Calculated substitution energy and maximum gap near the Fermi level for boron-doped crystals that contain carbon

The values in this table are substitution energy and maximum gap near the Fermi level for 9 boron-doped crystals that contain carbon, calculated in the unnamed code at the PBEsol level.

```json
[
  {"crystal": "SiC", "crystal structure": "P6_3mc", "defect": "B-doped, cell of 32 atoms", "substitution energy (eV)": 2.07, "max. gap near the Fermi level (eV)": 1.426},
  {"crystal": "Si5SnC6", "crystal structure": "P3m1", "defect": "B-doped, cell of 48 atoms", "substitution energy (eV)": 1.71, "max. gap near the Fermi level (eV)": 0.872},
  {"crystal": "Si3SnC4", "crystal structure": "P3m1", "defect": "B-doped, −1.5% biaxial strain in the (0001) plane, cell of 32 atoms", "substitution energy (eV)": 1.62, "max. gap near the Fermi level (eV)": 0.882},
  {"crystal": "Y2CN2O2", "crystal structure": "P6_3/mmc", "defect": "B-doped, cell of 42 atoms", "substitution energy (eV)": 1.08, "max. gap near the Fermi level (eV)": 3.661},
  {"crystal": "Ge2SnC3", "crystal structure": "Cc", "defect": "B-doped, cell of 36 atoms", "substitution energy (eV)": 0.68, "max. gap near the Fermi level (eV)": 1.216},
  {"crystal": "AgCSN", "crystal structure": "C2/c", "defect": "B-doped, cell of 32 atoms", "substitution energy (eV)": 0.44, "max. gap near the Fermi level (eV)": 2.194},
  {"crystal": "CdCN2", "crystal structure": "R-3m", "defect": "B-doped, cell of 64 atoms", "substitution energy (eV)": 0.26, "max. gap near the Fermi level (eV)": 2.239},
  {"crystal": "CaZnC2O6", "crystal structure": "R-3", "defect": "B-doped, cell of 40 atoms", "substitution energy (eV)": -0.58, "max. gap near the Fermi level (eV)": 3.986},
  {"crystal": "CN", "crystal structure": "Pnnm", "defect": "B-doped, cell of 32 atoms", "substitution energy (eV)": -1.79, "max. gap near the Fermi level (eV)": 3.286}
]
```

The substitution energy and the maximum gap near the Fermi level broadly run in opposite directions here. A higher substitution energy usually means a smaller maximum gap near the Fermi level, though not in every case. B-doped SiC goes against this. Its substitution energy is higher than that of B-doped Si3SnC4 (2.07 eV against 1.62 eV), yet its maximum gap near the Fermi level is larger (1.426 eV against 0.882 eV). Of all the entries, B-doped SiC comes out with the highest substitution energy (2.07 eV) and B-doped CN with the lowest (−1.79 eV). If you take only the 3 crystals that contain silicon, their mean substitution energy is 1.80 eV. For the others it is 0.02 eV. For clarity, these are neutral defects, and the energies assume atoms are exchanged with the pure elements.